# Defect formation energy and outward shift of the neighbours of point defects in crystals that contain strontium

The values below are calculated, not measured. They give the defect formation energy and outward shift of the neighbours of 17 point defects in crystals that contain strontium, from PBEsol runs in the unnamed plane-wave code.

```
crystal,crystal structure,defect,defect formation energy (eV),mean outward shift of neighbours (Å)
Sr2GaSbO6,I4/m,"O vacancy (4-fold site), cell of 39 atoms",3.471,-0.001
Sr2Cd5Pt5,Amm2,"Cd vacancy (next to 2 Cd and 6 Pt), cell of 35 atoms",1.060,-0.090
SrRuO3,Cmcm,"O vacancy (5-fold site), cell of 29 atoms",3.632,-0.038
SrW2O6,C2/m,"W vacancy, cell of 26 atoms",0.361,0.142
Sr2Ni2SiGe,Pmm2,"Ge vacancy, cell of 23 atoms",2.146,0.244
Ba3SrMo4O16,P1,"O vacancy (site 2 of 16), cell of 23 atoms",5.168,0.057
SrHfO3,Pnma,"O vacancy (site 1 of 2), cell of 39 atoms",6.757,-0.004
Sr2Fe2Se2OF2,I4/mmm,"Fe vacancy, cell of 35 atoms",-0.111,0.170
Sr2NbRuO6,I4/m,"O vacancy (6-fold site), cell of 29 atoms",4.915,-0.085
Sr3P2,P-3m1,"Sr vacancy (12-fold site), cell of 29 atoms",0.943,-0.100
SrCuO2,Cmcm,"O vacancy (6-fold site), cell of 31 atoms",3.946,-0.085
SrTiO3,I4/mcm,"Ti-on-Sr antisite, cell of 40 atoms",3.940,-0.086
SrTiGeO5,P2_1/c,"O vacancy (site 4 of 5), cell of 31 atoms",5.617,0.090
SrAg2,Imma,"Sr vacancy, cell of 23 atoms",2.533,-0.027
Sr2LiGe3,Pnnm,"Ge vacancy (4-fold site), cell of 47 atoms",1.709,0.025
Sr2TiO4,Immm,"Ti vacancy, −0.75% biaxial strain in the (100) plane, cell of 34 atoms",15.183,0.115
SrZnSbF,P4/nmm,"F vacancy, cell of 31 atoms",6.052,0.096
```

No clear pattern connects the defect formation energy with the outward shift of the neighbours in this table. The Ti vacancy in Sr2TiO4 has the highest defect formation energy in the table, 15.183 eV. The Fe vacancy in Sr2Fe2Se2OF2 has the lowest, -0.111 eV. The mean defect formation energy is 8.247 eV for the 3 crystals that contain titanium, and 3.042 eV for the rest.

All defects here carry no charge. The energies assume that atoms are exchanged with the pure elements.